Outward shift of the neighbours and maximum shift of a host atom of nitrogen vacancies

For 13 nitrogen vacancies I calculated the outward shift of the neighbours and maximum shift of a host atom with PET-OMat-S, running the calculations in UPET. The table lists the results.

| crystal | crystal structure | defect | mean outward shift of neighbours (Å) | max. shift of a host atom (Å) |
|---|---|---|---|---|
| Zr3Si3N8 | R3 | N vacancy (next to 3 Si), cell of 27 atoms | 0.048 | 0.182 |
| Al3GaIn2N6 | Cm | N vacancy (site 3 of 6), cell of 35 atoms | 0.020 | 0.136 |
| AlN | wurtzite | N vacancy, cell of 47 atoms | -0.004 | 0.021 |
| Ti5SnN6 | C2/m | N vacancy (next to 2 Sn and 4 Ti), cell of 23 atoms | -0.028 | 0.189 |
| InAlN2 | P3m1 | N vacancy (site 4 of 6), cell of 35 atoms | -0.105 | 0.148 |
| Hf2Ti2NbN5 | Imm2 | N vacancy (site 5 of 5), cell of 49 atoms | 0.010 | 0.082 |
| Al5InN6 | P2/m | N vacancy (site 3 of 4), cell of 23 atoms | 0.002 | 0.542 |
| Sc2AlInN4 | P-4m2 | N vacancy (next to 2 In and 2 Sc), cell of 31 atoms | -0.071 | 0.139 |
| InN | zinc blende | N vacancy, cell of 31 atoms | -0.038 | 0.038 |
| AlIn2N3 | P3m1 | N vacancy (next to 3 Al and 1 In), cell of 23 atoms | 0.056 | 0.279 |
| YAlInN3 | P3m1 | N vacancy (next to 3 Al and 3 Y), cell of 23 atoms | 0.042 | 0.077 |
| GaIn5N6 | P3m1 | N vacancy (site 5 of 6), cell of 35 atoms | -0.053 | 0.121 |
| GaAlN2 | Cm | N vacancy (site 5 of 6), cell of 35 atoms | -0.034 | 0.113 |

The maximum shift of a host atom and the outward shift of the neighbours do not follow each other in any clear way here. Of all the crystals here, the N vacancy in Al5InN6 has the largest maximum shift of a host atom (0.542 Å) and the N vacancy in AlN the smallest maximum shift of a host atom (0.021 Å).